**Point defects in crystals that contain tin: outward shift of the neighbours, maximum gap near the Fermi level and maximum shift of a host atom**

Table contents: outward shift of the neighbours, maximum gap near the Fermi level and maximum shift of a host atom of 13 point defects in crystals that contain tin, from PBEsol calculations performed with VASP 6.6.1.

```
crystal       crystal structure                                                                defect  mean outward shift of neighbours (Å)  max. gap near the Fermi level (eV)  max. shift of a host atom (Å)
Sn2SeS3                    Imm2                   Sn vacancy (next to 4 S and 2 Se), cell of 23 atoms                                 0.009                               0.458                          1.342
HfSi2Ge2SnN8                 P1                            Ge vacancy (site 1 of 2), cell of 27 atoms                                 0.356                               1.062                          0.916
Sn3PbO8                    Cmmm                             O vacancy (site 1 of 3), cell of 23 atoms                                −0.036                               0.827                          0.600
Sn4TeS7                     R3m             S-on-Sn antisite (next to 5 S and 1 Te), cell of 24 atoms                                −0.047                               0.282                          0.302
SiGe2SnO8                  Immm                                          Ge vacancy, cell of 35 atoms                                 0.104                               1.802                          0.244
Si2GeSnO8                  C2/m             O vacancy (next to 1 Ge, 1 Si and 1 Sn), cell of 35 atoms                                −0.049                               2.740                          0.228
Sn4SeS7                     R3m             S-on-Sn antisite (next to 5 S and 1 Se), cell of 24 atoms                                −0.095                               0.830                          0.169
Zr3Sn3N8                   R-3m                            Zr vacancy (6-fold site), cell of 27 atoms                                 0.152                               1.744                          0.161
Sn4Se3S5                    R3m             S-on-Sn antisite (next to 3 S and 3 Se), cell of 24 atoms                                −0.126                               0.531                          0.149
RbKSn2O3                   R-3m  Rb vacancy, +1% biaxial strain in the (0001) plane, cell of 27 atoms                                 0.134                               1.222                          0.134
Si3GeSn2N8                   Pm                     Ge-on-Si antisite (site 3 of 3), cell of 28 atoms                                 0.077                               1.895                          0.108
GeSn3O8                    Pmmm                            Sn vacancy (site 2 of 3), cell of 23 atoms                                 0.023                               0.955                          0.044
TiPtSn             half-Heusler                                          Sn vacancy, cell of 23 atoms                                −0.007                               0.215                          0.022
```

The Sn vacancy in Sn2SeS3 has the largest maximum shift of a host atom in the table (1.342 Å), and the Sn vacancy in TiPtSn has the smallest maximum shift of a host atom (0.022 Å). No clear relation between maximum shift of a host atom and maximum gap near the Fermi level is apparent in this set.